### Table of mean nearest-neighbour distance, Debye temperature and shear modulus for crystals of space group Imm2

This table gathers calculated mean nearest-neighbour distance, Debye temperature and shear modulus for 16 crystals of space group Imm2. The calculations were done in UPET with PET-OMat-S.

```
crystal       mean nearest-neighbour distance (Å)  elastic Debye temperature (K)  shear modulus (GPa)
Hg5Te4Se                                   2.8138                          138.1                13.80
Mg3TeSeS                                   2.5858                          247.3                15.56
ZnCd2Te2Se                                 2.7014                          184.6                16.74
GeSnPb                                     2.7575                          172.6                18.33
Al2In3Sb3As2                               2.6852                          234.6                24.15
InFe6Pb5                                   2.6992                          199.9                27.38
TaCrP2                                     2.4124                          406.8                75.44
VMoSn2O8                                   2.0115                          542.1                82.29
YScInN3                                    2.3104                          549.2                94.03
ZrHf2TiVN5                                 2.1747                          485.9                98.10
Ta2AsP                                     2.5579                          390.2               105.41
HfTiNbN3                                   2.1751                          551.2               124.63
Si5GeC4                                    1.9531                          849.3               126.35
ZrVN2                                      2.1574                          720.5               153.26
HfVN2                                      2.1502                          629.5               178.98
VMoN2                                      2.1233                          813.9               208.28
```

- Of the crystals in the table, Hg5Te4Se has the largest mean nearest-neighbour distance, at 2.8138 Å, and Si5GeC4 has the smallest mean nearest-neighbour distance, at 1.9531 Å.
- As a rule of thumb for this table, the mean nearest-neighbour distance is smaller in crystals whose Debye temperature is higher.
- Not every pair fits. ZrVN2 has a Debye temperature of 720.5 K and VMoSn2O8 one of 542.1 K, so the Debye temperature of ZrVN2 is higher, but the mean nearest-neighbour distance of ZrVN2 is larger: 2.1574 Å, compared with 2.0115 Å for VMoSn2O8.